## Maximum atomic spin moment, substitution energy and gap between filled and empty levels in a set of point defects in crystals that contain oxygen

The table below lists the maximum atomic spin moment, substitution energy and gap between filled and empty levels of 10 point defects in crystals that contain oxygen, and every value in it was calculated with r2SCAN in VASP.

```
crystal  crystal structure                      defect  max. spin moment of an atom (μB)  substitution energy (eV)  gap between filled and empty levels (eV)
SrTiO3              I4/mcm   K-doped, cell of 40 atoms                             0.367                     14.14                                      0.02
SiO2                P3_221  Cd-doped, cell of 54 atoms                             0.420                     11.47                                      0.36
Al2SiO5               Pnnm  Zn-doped, cell of 32 atoms                             0.238                      6.26                                      0.15
GeO2                rutile  Li-doped, cell of 24 atoms                             0.346                      6.13                                      0.00
Hf3SnO8               Immm  Al-doped, cell of 24 atoms                             0.172                      5.18                                      0.00
HfO2              P4_2/nmc  Nb-doped, cell of 24 atoms                             0.771                      3.63                                      0.38
ThO2              fluorite   F-doped, cell of 24 atoms                             0.072                      1.68                                      0.00
CaAl2O4             P2_1/m  Sc-doped, cell of 28 atoms                             0.698                      1.65                                      0.41
MgCr2O4           I4_1/amd   F-doped, cell of 28 atoms                             3.222                      1.23                                      0.15
CaMoO4              I4_1/a  Ta-doped, cell of 48 atoms                             0.131                      0.06                                      0.00
```

The gap between filled and empty levels and the maximum atomic spin moment generally go up together here: where the gap between filled and empty levels is larger, the maximum atomic spin moment is usually larger too. We should not expect the rule to hold for every pair. For Sc-doped CaAl2O4 and F-doped MgCr2O4, the gap between filled and empty levels values are 0.41 eV and 0.15 eV, so Sc-doped CaAl2O4 has the larger one, but the maximum atomic spin moment values are 0.698 μB and 3.222 μB, and the maximum atomic spin moment of Sc-doped CaAl2O4 is smaller.